# Volume per atom and density of states near the Fermi level of crystals that contain silicon from calculation

Calculations with PBEsol in the unnamed plane-wave code supplied the volume per atom and density of states near the Fermi level shown here for 19 crystals that contain silicon. Whether every one of these crystals can be made is not shown by calculations like these, and some exist only on paper.

```
crystal      structure  volume per atom (Å³)  DOS within 0.2 eV of the Fermi level (states/eV per atom)
WSiC2            I-42d                11.577                                                       0.63
NbSiC           P4/nmm                11.732                                                       0.46
MnSi2           I4/mcm                12.209                                                       0.60
W2SiC            P-6m2                12.410                                                       0.32
W2SiC             R-3m                12.614                                                       0.62
Co3PdSi2Ge2         Pm                12.820                                                       0.40
Ta2NbSiC4         P3m1                12.958                                                       0.37
Ti2CuAuSi4       P-4m2                14.175                                                       0.47
NiPdSi4           R-3m                14.475                                                       0.34
Pt6Si2Ge           P-6                14.625                                                       0.20
TiSi2SnC2         Imm2                14.726                                                       0.50
HfNb2Si6          C222                14.801                                                       0.23
TiNbSi2           Immm                14.860                                                       0.49
AgIrSi2         Pmn2_1                15.113                                                       0.34
TiPdSi          P4/nmm                15.193                                                       0.73
TaSi         CsCl type                15.225                                                       0.75
Pt2Si           I4/mmm                15.297                                                       0.25
Ti3Ta2WSi2          Pm                15.622                                                       1.22
SrCd2Si2         P-3m1                24.393                                                       0.61
```

Between volume per atom and density of states near the Fermi level, the table shows no evident link. For TiPdSi and Pt2Si, the volume per atom hardly differs (15.193 Å³ against 15.297 Å³), while the density of states near the Fermi level does (0.73 states/eV per atom against 0.25 states/eV per atom). Values of density of states near the Fermi level range from 0.20 states/eV per atom for Pt6Si2Ge up to 1.22 states/eV per atom for Ti3Ta2WSi2. Crystals that contain tantalum, 3 in all, reach a mean density of states near the Fermi level of 0.78 states/eV per atom. The remaining ones come to 0.45 states/eV per atom.